### Transverse speed of sound and volume per atom of crystals that contain arsenic

The table below lists 9 crystals that contain arsenic with their transverse speed of sound and volume per atom, all calculated with PET-OMat-S in UPET.

\begin{tabular}{lrrr}
\hline
crystal & structure & transverse speed of sound (km/s) & volume per atom (Å³) \\
\hline
InAs & Pmmn & 2.3 & 23.43 \\
Al2Ga2Sb3As & Cm & 2.5 & 28.37 \\
AlGa2SbAs2 & P3m1 & 2.7 & 25.75 \\
Al4Sb2AsP & Fmm2 & 3.1 & 25.86 \\
FeAs4 & C2/c & 3.1 & 18.51 \\
Al4SbAsP2 & Cm & 3.5 & 23.59 \\
Al2Ga2AsP3 & Fmm2 & 3.6 & 21.52 \\
Al2GaAsN2 & Imm2 & 4.0 & 14.08 \\
B2SbAs & P-4m2 & 4.1 & 16.16 \\
\hline
\end{tabular}

There is a general tendency for the volume per atom to be smaller in crystals whose transverse speed of sound is higher. Compare Al4Sb2AsP with InAs. Although the transverse speed of sound of Al4Sb2AsP (3.1 km/s) is higher than that of InAs (2.3 km/s), the volume per atom of Al4Sb2AsP (25.86 Å³) is larger than that of InAs (23.43 Å³). The highest transverse speed of sound in the table belongs to B2SbAs (4.1 km/s). The lowest transverse speed of sound belongs to InAs (2.3 km/s).